Point defects in crystals that contain zinc: outward shift of the neighbours and gap between filled and empty levels

Calculated values of outward shift of the neighbours and gap between filled and empty levels for 6 point defects in crystals that contain zinc follow. Method: PBEsol, program: GPAW.

| crystal | crystal structure | defect | mean outward shift of neighbours (Å) | gap between filled and empty levels (eV) |
|---|---|---|---|---|
| ZnGeP2 | P-4m2 | P-on-Zn antisite, cell of 32 atoms | -0.067 | 0.00 |
| ZnSiO3 | Imm2 | O vacancy (site 3 of 4), cell of 29 atoms | -0.059 | 2.13 |
| ZnS | P6_3mc | S vacancy (site 3 of 3), cell of 35 atoms | -0.334 | 2.02 |
| Zn3CdS4 | P3m1 | Cd vacancy, cell of 31 atoms | -0.209 | 0.00 |
| ZnTe | P6_222 | Te vacancy, cell of 23 atoms | 0.022 | 0.44 |
| TiZn | CsCl type | Ti vacancy, cell of 31 atoms | -0.172 | 0.00 |

No clear relation between outward shift of the neighbours and gap between filled and empty levels appears in this table.